**Lattice parameter c and density of crystals with the wurtzite structure**

The table lists the lattice parameter c and density of 11 crystals with the wurtzite structure. All values were calculated with MACE-MPA-0 in MACE.

| crystal | c (Å) | density (g/cm³) |
|---|---|---|
| BiP | 6.0419 | 6.4 |
| CdTe | 7.7037 | 5.4 |
| BAs | 5.6395 | 5.1 |
| CdS | 6.8780 | 4.6 |
| LiCl | 6.3477 | 1.6 |
| CdO | 5.7968 | 6.3 |
| GaAs | 6.6611 | 5.1 |
| MoN | 6.3528 | 7.6 |
| LiI | 7.4734 | 3.3 |
| HgTe | 7.7465 | 7.3 |
| CdSe | 7.1884 | 5.2 |

MoN has the highest density, with 7.6 g/cm³. LiCl has the lowest, with 1.6 g/cm³. Compare the density with the lattice parameter c. No clear pattern appears.